Crystals of two elements: calculated volume per atom and density

Using r2SCAN+D3(BJ) in VASP 6.6.1, we calculated the volume per atom and density of 15 crystals of two elements, which the table below summarizes.

| crystal | volume per atom (Å³) | density (g/cm³) |
|---|---|---|
| Cu3N (ReO3 type) | 13.464 | 6.3 |
| AgF2 (Pbca) | 13.623 | 5.9 |
| ZnSe (NiAs type) | 18.622 | 6.4 |
| LiBr (rock salt) | 19.680 | 3.7 |
| CdS (WC type) | 20.627 | 5.8 |
| GeP (C2/m) | 21.012 | 4.1 |
| AlSe (P6_3/mmc) | 24.903 | 3.5 |
| AuCl3 (P2_1/c) | 25.919 | 4.9 |
| Te3Cl2 (P2_1/c) | 30.973 | 4.9 |
| HgTe (P3_221) | 31.210 | 8.7 |
| Te2Se (C2) | 31.237 | 5.9 |
| HgTe (zinc blende) | 34.912 | 7.8 |
| BaI2 (Pnma) | 42.071 | 5.1 |
| InI3 (P2_1/c) | 44.044 | 4.7 |
| CsBr (zinc blende) | 66.694 | 2.6 |

Values of the volume per atom lie between 13.464 Å³, for Cu3N, and 66.694 Å³, for CsBr. In this table, the density and the volume per atom vary largely independently of each other. Dividing the mean atomic mass by the volume per atom yields the density. Masses in u and volumes in Å³ give g/cm³ after multiplication by 1.6605.